The table below lists the density of states near the Fermi level and mean nearest-neighbour distance of 13 crystals with the rock-salt structure, calculated with PBEsol in ABINIT.

```
crystal  DOS within 0.2 eV of the Fermi level (states/eV per atom)  mean nearest-neighbour distance (Å)
LaTe                                                           0.7                               3.1949
HgTe                                                           0.6                               3.0011
LaS                                                            0.6                               2.9017
NbN                                                            0.5                               2.1911
AlP                                                            0.3                               2.5193
ZrN                                                            0.3                               2.2769
HfN                                                            0.3                               2.2486
TiSi                                                           0.3                               2.5180
ScSb                                                           0.2                               2.9028
SiC                                                            0.2                               2.0155
LaSb                                                           0.2                               3.2255
YSb                                                            0.1                               3.0584
ScN                                                            0.0                               2.2329
```

Of the crystals listed, LaSb has the largest mean nearest-neighbour distance (3.2255 Å) and SiC the smallest (2.0155 Å). Sorting by density of states near the Fermi level does not bring the mean nearest-neighbour distance into any recognisable order. In the series ScSb 2.9028 Å, YSb 3.0584 Å, LaSb 3.2255 Å, where only one element changes down a group, the mean nearest-neighbour distance rises at every step.